Calculated values of density of states near the Fermi level and degree of spin polarisation near the Fermi level follow for 13 crystals that contain tin. Method: PBEsol. Program: GPAW 26.7.0. Unlike the other columns, mean atomic mass follows from the formula alone.

```
crystal      structure  DOS within 0.2 eV of the Fermi level (states/eV per atom)  degree of spin polarisation (%)  mean atomic mass (u)
CuSnF6             R-3                                                        0.5                              100                  37.0
GaFe6Sn         P4/mmm                                                        0.5                               65                  65.4
FeIr2Sn3          Cmmm                                                        0.9                               63                 132.7
Mn6GaSnC2       P4/mmm                                                        0.7                               42                  54.2
Mn6AlSnC2       P4/mmm                                                        0.7                               41                  49.9
Mn6InSnC2       P4/mmm                                                        0.8                               39                  58.7
Co3SnO4           P3m1                                                        0.9                               33                  44.9
Ti2Ta3Sn2C3       P3m1                                                        0.8                               28                  91.2
FeSn2           I4/mcm                                                        0.5                               25                  97.8
CaMnSn          P4/nmm                                                        0.8                               19                  71.2
NiCu2SnS4          I-4                                                        0.7                               14                  54.1
MnSn2           P4/mmm                                                        0.7                                7                  97.5
CrSnF6             R-3                                                        0.3                                7                  35.6
```

Mn6AlSnC2 41 %, Mn6GaSnC2 42 %, Mn6InSnC2 39 %: one element goes down the group, and the degree of spin polarisation near the Fermi level goes up and down. There is no clear relation between the density of states near the Fermi level and the degree of spin polarisation near the Fermi level in this table.